The table below lists the minimum optical phonon frequency and lattice parameter b of 14 crystals of space group Immm that contain nitrogen, calculated with SevenNet-0 in SevenNet 0.13.0.

```
crystal	min. optical phonon at Γ (cm⁻¹)	b (Å)
HfNb2N3	-123.3	4.43
YSc2In2N5	95.7	4.69
Ti2CrN3	19.4	4.18
Sc3In2N5	110.8	4.61
YSc2Al2N5	-231.3	4.56
YSc2B2N5	-535.3	4.65
YSc2Ga2N5	-201.3	4.58
Zr4TiN5	111.0	4.56
YSc4N5	141.3	4.62
Hf2Nb2WN5	-201.2	4.46
Hf2Nb2SiN5	-372.9	4.39
HfMo2N3	-146.1	4.32
Ti4TaN5	92.3	4.29
ZrHf2Nb2N5	-159.9	4.53
```

At the top of the range for lattice parameter b is YSc2In2N5, with 4.69 Å. At the bottom is Ti2CrN3, with 4.18 Å. No clear trend links the minimum optical phonon frequency to the lattice parameter b in these results. The lattice parameter b does not change in one direction along the series YSc2B2N5 4.65 Å, YSc2Al2N5 4.56 Å, YSc2Ga2N5 4.58 Å, YSc2In2N5 4.69 Å, even though only one element is replaced down its group. When reading the phonon frequencies, treat any negative value as an imaginary frequency. Such a frequency indicates that this form of the structure is not stable.